For 10 crystals that contain lithium, the table gives density and volume per atom. The values come from PBE calculations that I run in VASP 6.6.1. The column with the mean atomic mass needs no calculation beyond the formula.

```
crystal              mean atomic mass (u)  density (g/cm³)  volume per atom (Å³)
LiHf3Si (Pm-3m)                     114.1              7.8                  24.2
Li2Y (cubic Laves)                   34.3              2.4                  23.7
Li3ReBi (Pm-3m)                      83.2              6.3                  22.0
LiTa4O (P4/mmm)                     124.5              9.8                  21.1
LiGa2 (cubic Laves)                  48.8              4.4                  18.4
Li3YPdIr3 (P4mm)                     99.1              9.7                  17.0
LiOs2 (cubic Laves)                 129.1             13.5                  15.9
LiTa2O5 (P-62m)                      56.1              6.6                  14.1
LiHf4O3 (P-6m2)                      96.1             11.5                  13.8
LiH2 (Immm)                           3.0              0.8                   6.6
```

The density ranges from 0.8 g/cm³ for LiH2 up to 13.5 g/cm³ for LiOs2. Crystals with a higher density mostly have a higher mean atomic mass as well, though not without exception. Against this tendency, LiHf4O3 has a higher density than LiHf3Si (11.5 g/cm³ against 7.8 g/cm³) and yet a lower mean atomic mass (96.1 u against 114.1 u). Although LiHf3Si has heavier atoms than LiHf4O3, it is the less dense of the two. Its volume per atom is 24.2 Å³ compared with 13.8 Å³, and that outweighs the extra mass.